We calculated the band gap and effective hole mass for 6 crystals that contain zinc with PBEsol in SIESTA 5.4.2. The results are given in the table. All crystal structures had been relaxed beforehand with PBE. We obtained the mean atomic mass from the formula of each crystal, not from the calculations.

| crystal | structure | band gap (eV) | mean atomic mass (u) | hole mass (mₑ) |
|---|---|---|---|---|
| ZnCd4Te5 | Imm2 | 0.6 | 115 | 0.14 |
| Mg2ZnGeO4 | Amm2 | 1.3 | 31 | 2.18 |
| Zn4CdSeS4 | R3m | 0.7 | 58 | 0.40 |
| Mg3ZnSi2O8 | R-3m | 3.4 | 23 | 1.39 |
| ZnSiH6 | Imma | 1.3 | 12 | 0.52 |
| V2Zn2O7 | C2/m | 2.3 | 31 | 1.82 |

Reading down the column, we found the largest band gap for Mg3ZnSi2O8 (3.4 eV) and the smallest band gap for ZnCd4Te5 (0.6 eV). Crystals with a larger band gap mostly had a lower mean atomic mass, though the tendency was not strict.

For V2Zn2O7 compared with ZnSiH6, the tendency was reversed. The band gap was 2.3 eV against 1.3 eV, while the mean atomic mass was 31 u against 12 u, so V2Zn2O7 had the larger band gap and still the higher mean atomic mass. For the 3 entries that contain oxygen, the mean band gap came to 2.3 eV, whereas the other entries gave 0.9 eV. With PBEsol, calculated band gaps tend to come out smaller than the measured values.